# Crystals of space group P-6m2: formation energy and mean nearest-neighbour distance

The data cover 11 crystals of space group P-6m2. Their formation energy and mean nearest-neighbour distance were computed in the unnamed plane-wave code at the PBEsol level.

```
crystal      formation energy (eV/atom)  mean nearest-neighbour distance (Å)
Ba6InAg                           -0.08                               3.6412
CaMg14W                            0.18                               3.0072
Ti12TlSnPb2                       -0.16                               2.8804
TaPbSe2                           -0.69                               2.6871
AlInSn4O2                         -0.41                               2.6345
TiTaWC                            -0.29                               2.3043
Hf3TiN4                           -1.81                               2.2114
TaMo2N3                           -0.77                               2.1723
W2Mo3N5                           -0.42                               2.1578
ZrHfAl3C4                         -0.53                               2.0955
GeSnO4                            -1.37                               1.7713
```

As a rule, a larger mean nearest-neighbour distance comes with a higher formation energy. The trend is clear but not strict. Against the trend, the formation energy of Hf3TiN4 is lower than that of ZrHfAl3C4, at -1.81 eV/atom against -0.53 eV/atom. This holds although the mean nearest-neighbour distance of Hf3TiN4 is larger, at 2.2114 Å against 2.0955 Å. The largest value of the mean nearest-neighbour distance is 3.6412 Å, for Ba6InAg. The smallest is 1.7713 Å, for GeSnO4. The mean nearest-neighbour distance is almost equal for Hf3TiN4 (2.2114 Å) and TaMo2N3 (2.1723 Å). The formation energy is -1.81 eV/atom for Hf3TiN4 and -0.77 eV/atom for TaMo2N3.